Films that contain selenium: ionisation energy, surface energy and minimum direct gap

The table below lists the ionisation energy, surface energy and minimum direct gap of 19 films that contain selenium, calculated with PBE in GPAW 26.7.0.

| crystal | crystal structure | film | ionisation energy (eV) | surface energy (J/m²) | minimum direct gap (eV) |
|---|---|---|---|---|---|
| MgZn2SeS2(100) | I-4m2 | 8.0 Å | 5.997 | 0.42 | 2.3 |
| ZnCdSe2(11-20) | P3m1 | 4.2 Å | 5.984 | 0.19 | 2.4 |
| Cd5Se2S3(010) | Cm | 4.3 Å | 5.902 | 0.25 | 2.0 |
| ZrSnSe4(110) | Imma | 10.9 Å | 5.879 | 0.20 | 0.6 |
| Zn2CdSe3(11-20) | P3m1 | 4.2 Å | 5.834 | 0.21 | 2.2 |
| Zn2Hg2SeS3(11-20) | P3m1 | 4.1 Å | 5.769 | 0.22 | 2.0 |
| AlAgSe2(110) | I-42d | 10.7 Å | 5.767 | 0.31 | 1.7 |
| BiSeI(010) | Pnma | 8.4 Å | 5.747 | 0.18 | 2.0 |
| Zn3Se2S(10-10) | P6_3mc | 10.3 Å | 5.688 | 0.29 | 1.7 |
| Zn2Hg3Te4Se(010) | Cm | 9.0 Å | 5.144 | 0.14 | 0.9 |
| InCuSeS(11-20) | P3m1 | 4.0 Å | 5.062 | 0.20 | 1.0 |
| CdPbSeS(11-20) | R3m | 8.3 Å | 4.972 | 0.21 | 1.8 |
| Pb2TeSe(11-20) | R-3m | 4.5 Å | 4.817 | 0.17 | 1.4 |
| Ge2Sn2Te3Se(010) | Cm | 6.5 Å | 4.799 | 0.29 | 0.8 |
| GeSnTeSe(11-20) | R3m | 10.6 Å | 4.664 | 0.27 | 0.7 |
| CuBiTeSe(010) | Pmc2_1 | 13.1 Å | 4.642 | 0.13 | 0.3 |
| Pb3Te2Se(10-10) | P-3m1 | 15.8 Å | 4.595 | 0.30 | 0.6 |
| Pb5Se2S3(010) | Immm | 12.2 Å | 4.485 | 0.13 | 1.2 |
| SnPb2SeS2(11-20) | P3m1 | 6.4 Å | 4.396 | 0.37 | 0.8 |

Between surface energy and ionisation energy, the table shows no evident trend.